The following values of Debye temperature and isotopically pure lattice thermal conductivity at 300 K for 10 crystals with the zinc-blende structure are calculated, not measured. The calculations used PET-OMat-S+D3(BJ) as implemented in UPET. Unlike the other columns, the mean atomic mass is fixed by the formula and was not calculated.

| crystal | mean atomic mass (u) | elastic Debye temperature (K) | lattice thermal conductivity at 300 K, single isotopes (W/(m K)) |
|---|---|---|---|
| HgS | 116 | 170.48 | 1.4 |
| CdSe | 96 | 176.93 | 9.1 |
| AlSb | 74 | 277.97 | 43.1 |
| InP | 73 | 284.24 | 66.9 |
| GaAs | 72 | 318.20 | 35.9 |
| AlAs | 51 | 381.65 | 76.2 |
| GaP | 50 | 426.40 | 125.2 |
| AlP | 29 | 544.45 | 95.7 |
| AlN | 20 | 941.90 | 321.4 |
| BN | 12 | 1844.27 | 1656.2 |

Without exception, the order of the crystals by Debye temperature is the opposite of their order by mean atomic mass. The Debye temperature ranges from 170.48 K for HgS to 1844.27 K for BN. The Debye temperature decreases steadily through AlN 941.90 K, AlP 544.45 K, AlAs 381.65 K, AlSb 277.97 K, where a single element is exchanged for the next one down the group.